For 9 crystals of space group R-3m, we calculated the band gap, mean nearest-neighbour distance and effective hole mass with PBEsol as implemented in Quantum ESPRESSO 7.5. The mean atomic mass follows from the formula alone and does not come from the calculations.

\begin{tabular}{lrrrr}
\hline
crystal & band gap (eV) & mean atomic mass (u) & mean nearest-neighbour distance (Å) & hole mass (mₑ) \\
\hline
K2CaC2O6 & 4.427 & 21.66 & 1.661 & 2.20 \\
Zr3HfO8 & 3.378 & 48.35 & 2.184 & 0.71 \\
SrZnO2 & 2.376 & 46.25 & 1.935 & 1.33 \\
B6Sb & 2.042 & 26.66 & 1.810 & 0.52 \\
Zr3Si3N8 & 0.966 & 33.57 & 1.970 & 0.63 \\
PtSn3S8 & 0.894 & 67.31 & 2.463 & 1.22 \\
CaPb3Se2S2 & 0.614 & 110.47 & 2.949 & 0.17 \\
GaCuS2 & 0.443 & 49.35 & 2.194 & 0.60 \\
Sc4InN5 & 0.397 & 36.47 & 2.241 & 0.38 \\
\hline
\end{tabular}

On the whole, the band gap and the effective hole mass rise together, with a larger band gap mostly matching a larger effective hole mass. The tendency does not hold for B6Sb and PtSn3S8. Although B6Sb has a larger band gap, 2.042 eV compared with 0.894 eV, its effective hole mass of 0.52 mₑ is smaller than the 1.22 mₑ of PtSn3S8.

A mean effective hole mass of 1.41 mₑ is found for the 3 crystals that contain oxygen, while the other crystals average 0.59 mₑ. The largest effective hole mass in the table belongs to K2CaC2O6, at 2.20 mₑ, and the smallest effective hole mass to CaPb3Se2S2, at 0.17 mₑ.